### Crystals of space group Pm: calculated density, lattice parameter a, Young's modulus and transverse speed of sound

Using tblite 0.8.0 with GFN1-xTB, I calculated the density, lattice parameter a, Young's modulus and transverse speed of sound of 10 crystals of space group Pm, as listed below.

```
crystal      density (g/cm³)   a (Å)  Young's modulus (GPa)  transverse speed of sound (km/s)
HfSi5N8                  4.2  7.9435                    147                               3.6
ZrSi5N8                  3.4  7.8741                    141                               3.9
Al3GaP4                  2.6  6.4681                     92                               3.7
Al2Ga2SbP3               3.7  5.6962                     88                               3.0
AlGa2InAsP3              4.0  6.9485                     83                               2.8
Al8GaInP10               2.7  6.8670                     83                               3.5
Al4As3P                  3.5  6.4633                     80                               3.0
Ga8Sb2As3P3              4.7  7.1249                     76                               2.5
Ga2In2AsN3               5.9  5.9118                     75                               2.2
Al2Ga2SbAs3              4.7  5.7788                     67                               2.3
```

- The transverse speed of sound ranged from 2.2 km/s for Ga2In2AsN3 up to 3.9 km/s for ZrSi5N8.
- Crystals with a higher transverse speed of sound mostly had a higher Young's modulus as well.
- This did not hold for Al8GaInP10 compared with Al2Ga2SbP3. With a higher transverse speed of sound of 3.5 km/s against 3.0 km/s, Al8GaInP10 still had a lower Young's modulus, 83 GPa against 88 GPa.
- Taking only the 5 crystals that contain arsenic, I got a mean transverse speed of sound of 2.6 km/s. The others gave a mean of 3.5 km/s.